Crystals that contain silicon: elastic constant C12, shear modulus, longitudinal speed of sound and mean nearest-neighbour distance

The table below lists the elastic constant C12, shear modulus, longitudinal speed of sound and mean nearest-neighbour distance of 14 crystals that contain silicon, calculated with MACE-MPA-0 in MACE.

```
crystal,C12 (GPa),shear modulus (GPa),longitudinal speed of sound (km/s),mean nearest-neighbour distance (Å)
SiGeSn2 (P-4m2),38.2,23.6,4.3,2.6141
SiGe7Sn2 (R3m),44.8,28.9,4.5,2.4883
PtMoSi (half-Heusler),209.9,18.5,4.8,2.5438
TiTa2SiC2 (P-3m1),124.8,61.8,5.2,2.2716
Mn3Si (P6_3/mmc),171.8,31.4,5.2,2.4695
Si7Ge8Sn (F-43m),52.1,37.0,5.4,2.4249
V2Ni6Si3Ge (P3m1),194.7,35.1,5.5,2.3985
Si5Ge9 (R3m),47.1,43.0,5.6,2.4198
CoPtSi4 (R-3m),121.8,43.0,5.7,2.3438
Sc2CdSi2O8 (P-3c1),63.5,22.8,5.8,1.7446
CoNiPtSi6 (P3m1),126.9,38.5,5.9,2.3329
Zr2SiSnO8 (I-4m2),89.5,62.8,7.4,1.8628
FeCo3Si4 (R3),149.0,135.7,7.9,2.2963
Mg3ZnSi2O8 (R-3m),102.5,99.0,8.7,1.8005
```

- Of all the crystals listed, SiGeSn2 comes out with the largest mean nearest-neighbour distance (2.6141 Å), while Sc2CdSi2O8 has the smallest (1.7446 Å).
- A higher longitudinal speed of sound tends to come with a smaller mean nearest-neighbour distance in this table.
- Si5Ge9 and TiTa2SiC2 go against this: Si5Ge9 has a longitudinal speed of sound of 5.6 km/s and TiTa2SiC2 one of 5.2 km/s, but the mean nearest-neighbour distance is 2.4198 Å for Si5Ge9 and 2.2716 Å for TiTa2SiC2, so that of Si5Ge9 is larger.
- Although the longitudinal speed of sound is almost the same for Sc2CdSi2O8 and CoNiPtSi6, at 5.8 km/s and 5.9 km/s, the mean nearest-neighbour distance differs clearly: 1.7446 Å against 2.3329 Å.

Calculations of this type leave open whether every one of these crystals can be made, and some have only ever existed on paper.